Crystals that contain indium: minimum direct gap and effective electron mass

The minimum direct gap and effective electron mass shown here were obtained from PBE calculations in VASP for 10 crystals that contain indium. All crystals had first been relaxed with PBEsol, and these structures were then used for the calculations. The column with the mean atomic mass was added from the formulas and was not an output of the calculations.

```
crystal,minimum direct gap (eV),mean atomic mass (u),electron mass (mₑ)
AlIn2SbP2 (Imm2),0.36,73.4,0.07
GaInN2 (Cm),0.50,53.1,0.07
AlInTeC (R3m),0.55,70.4,0.09
InBN2 (R3m),0.86,38.4,0.18
Sc3Al2InN6 (Cm),1.23,32.3,0.49
ScIn2Cu3O6 (C2/m),1.46,46.8,0.59
AlInS3 (R-3),1.77,47.6,0.14
Lu2GaInO6 (P-6m2),2.61,63.0,0.34
Y2GaInO6 (P-6m2),2.71,45.8,0.39
ScInO3 (R3c),2.93,41.6,0.40
```

- Crystals with a larger effective electron mass tended to have a lower mean atomic mass.
- The trend was broken by ScIn2Cu3O6 and InBN2: although the effective electron mass of ScIn2Cu3O6 (0.59 mₑ) was larger than that of InBN2 (0.18 mₑ), its mean atomic mass (46.8 u) was higher than that of InBN2 (38.4 u).
- Lu2GaInO6 and AlInS3 likewise went against the tendency. In our results Lu2GaInO6 showed the larger effective electron mass (0.34 mₑ versus 0.14 mₑ) together with a higher mean atomic mass (63.0 u versus 47.6 u).
- Splitting the table into the 3 crystals that contain scandium and the rest gave a mean effective electron mass of 0.49 mₑ for the first group and 0.18 mₑ for the second.